### Shear modulus and density of crystals that contain silicon

Here we compare 7 crystals that contain silicon by their shear modulus and density. All values come from calculations with PET-OMat-S in UPET.

```
crystal              shear modulus (GPa)  density (g/cm³)
MgTa11Si8 (P4/m)                   106.0            11.69
Ni3Pt3Si2Ge (I-4m2)                 49.0            11.20
Ni3PdIr4Si5Ge3 (Pm)                 67.6            10.18
NiIr2RuSi8 (Pmmm)                   37.2             7.10
Si4GeSnPbC5 (Cm)                    96.1             5.62
ZrSi2N3 (P-3m1)                    137.4             5.53
Si7C (Pm)                           64.0             2.48
```

Knowing the shear modulus of a crystal in this table tells us little about its density.